The following table gives calculated band gaps for 7 crystals of space group R3m. The calculations used HSE06 and were carried out in the unnamed plane-wave code. Do not count the mean atomic mass among the computed results. It is fixed by the formula.

| crystal | band gap (eV) | mean atomic mass (u) |
|---|---|---|
| Al2O3 | 6.06 | 20 |
| GaAlN2 | 4.02 | 31 |
| BaTiO3 | 3.89 | 47 |
| ZrCl2 | 1.68 | 54 |
| GaAlAs2 | 1.68 | 62 |
| PbS | 0.89 | 120 |
| GeTe | 0.77 | 100 |

Sorting by band gap and by mean atomic mass gives broadly opposite orders, since crystals with a larger band gap tend to have a lower mean atomic mass. PbS and GeTe go against this tendency. The band gap of PbS (0.89 eV) is larger than that of GeTe (0.77 eV), yet its mean atomic mass (120 u) is higher than the mean atomic mass of GeTe (100 u). Averaged over the 3 crystals that contain aluminium, the band gap is 3.92 eV, compared with 1.81 eV for the remaining crystals. The band gap spans a range from 0.77 eV for GeTe up to 6.06 eV for Al2O3.